## Poisson's ratio and formation energy across crystals of space group R-3m that contain boron

The table below lists the Poisson's ratio and formation energy of 12 crystals of space group R-3m that contain boron, all calculated with PBEsol in VASP 6.6.1.

```json
[
  {"crystal": "Ta2WB6", "Poisson's ratio": 0.26, "formation energy (eV/atom)": -0.509},
  {"crystal": "HfNbB2", "Poisson's ratio": 0.26, "formation energy (eV/atom)": -0.566},
  {"crystal": "Nb2MoB6", "Poisson's ratio": 0.23, "formation energy (eV/atom)": -0.637},
  {"crystal": "V2MoB6", "Poisson's ratio": 0.21, "formation energy (eV/atom)": -0.640},
  {"crystal": "TaNb2B6", "Poisson's ratio": 0.21, "formation energy (eV/atom)": -0.765},
  {"crystal": "Nb2VB6", "Poisson's ratio": 0.20, "formation energy (eV/atom)": -0.765},
  {"crystal": "ZrTa2B6", "Poisson's ratio": 0.19, "formation energy (eV/atom)": -0.845},
  {"crystal": "NbV2B6", "Poisson's ratio": 0.19, "formation energy (eV/atom)": -0.761},
  {"crystal": "Zr2AlB6", "Poisson's ratio": 0.17, "formation energy (eV/atom)": -0.689},
  {"crystal": "Zr2NbB6", "Poisson's ratio": 0.16, "formation energy (eV/atom)": -0.988},
  {"crystal": "Zr2TiB6", "Poisson's ratio": 0.13, "formation energy (eV/atom)": -1.057},
  {"crystal": "Hf2TiB6", "Poisson's ratio": 0.13, "formation energy (eV/atom)": -1.081}
]
```

Averaged over the 4 crystals that contain zirconium, the Poisson's ratio comes to 0.16, compared with 0.21 for the remaining ones. Formation energy and Poisson's ratio broadly move in the same direction in this set: a higher formation energy tends to come with a higher Poisson's ratio. Zr2AlB6 and TaNb2B6 go against the trend. The formation energy is higher for Zr2AlB6 (-0.689 eV/atom versus -0.765 eV/atom), but the Poisson's ratio of Zr2AlB6 (0.17) is lower than that of TaNb2B6 (0.21).